**Densities of states near the Fermi level of crystals that contain vanadium**

Calculated values only: densities of states near the Fermi level of 11 crystals that contain vanadium, obtained with VASP at the PBE level. Structures used here were first relaxed at the LDA level. Mean atomic mass follows from the chemical formula alone and is given for comparison.

| crystal | DOS within 0.2 eV of the Fermi level (states/eV per atom) | mean atomic mass (u) |
|---|---|---|
| VWCN (Pmn2_1) | 0.14 | 65.2 |
| VRuO4 (Cmmm) | 0.56 | 36.0 |
| VO2 (P4_2/mnm) | 0.79 | 27.6 |
| ZrVSiN (R3m) | 0.63 | 46.1 |
| TaNbVC3 (I4mm) | 0.41 | 60.1 |
| Ti3V3C4 (P3m1) | 0.48 | 34.4 |
| TiVSi4 (Amm2) | 0.49 | 35.2 |
| VO2 (rutile) | 0.79 | 27.6 |
| Ta2VC3 (Immm) | 0.42 | 74.8 |
| TaVC2 (R-3m) | 0.39 | 64.0 |
| ZrVSiGe (Pmm2) | 0.54 | 60.7 |

The 3 crystals that contain oxygen have a mean density of states near the Fermi level of 0.71 states/eV per atom. The others average 0.44 states/eV per atom. A higher mean atomic mass tends to come with a lower density of states near the Fermi level in this set. ZrVSiN and Ti3V3C4 go against this: ZrVSiN has the higher mean atomic mass (46.1 u against 34.4 u), yet its density of states near the Fermi level is higher, 0.63 states/eV per atom against 0.48 states/eV per atom.